**Effective electron mass and minimum direct gap: values for crystals of four elements**

The following entries cover 16 crystals of four elements. Their effective electron mass and minimum direct gap are calculated values, obtained with LDA in FLEUR. The calculations start from structures relaxed beforehand with PBEsol. The mean atomic mass requires no calculation beyond the formula itself.

```
crystal             mean atomic mass (u)  electron mass (mₑ)  minimum direct gap (eV)
ZnCdSeS (R3m)                         72               0.089                      0.9
K2Ag2TeSe (P4mm)                      83               0.099                      0.4
Cs2SnPbI6 (P4/mmm)                   135               0.109                      0.6
SrCaSn2O6 (Fm-3m)                     46               0.208                      1.5
ZnAlInO4 (R3m)                        39               0.257                      1.9
Sc2AlInN4 (Pmmm)                      36               0.264                      0.8
Mg2HfTiO6 (P4/mmm)                    37               0.268                      0.9
NaTi2BiO6 (Fm-3m)                     42               0.287                      1.7
Y2ScGaN4 (R3m)                        44               0.289                      1.3
Y2ScInN4 (R3m)                        49               0.366                      1.4
YAlInN3 (P3m1)                        45               0.424                      1.9
ScAlGaN3 (P3m1)                       31               0.462                      1.9
Ba2TiSnO6 (Fm-3m)                     54               0.475                      3.0
Sr2ZrSnO6 (I4/m)                      48               0.511                      4.0
Cs2AlAgF6 (Fm-3m)                     51               0.517                      3.2
ZnSnBi2O6 (R3)                        70               1.088                      3.2
```

There is a general tendency for the minimum direct gap to be larger in crystals with a larger effective electron mass. Compared with ZnAlInO4, Y2ScGaN4 has the larger effective electron mass (0.289 mₑ against 0.257 mₑ) and yet the smaller minimum direct gap (1.3 eV against 1.9 eV).

Averaged over the 5 crystals that contain tin, the minimum direct gap is 2.5 eV. The remaining crystals average 1.5 eV. The minimum direct gap ranges from 0.4 eV for K2Ag2TeSe to 4.0 eV for Sr2ZrSnO6.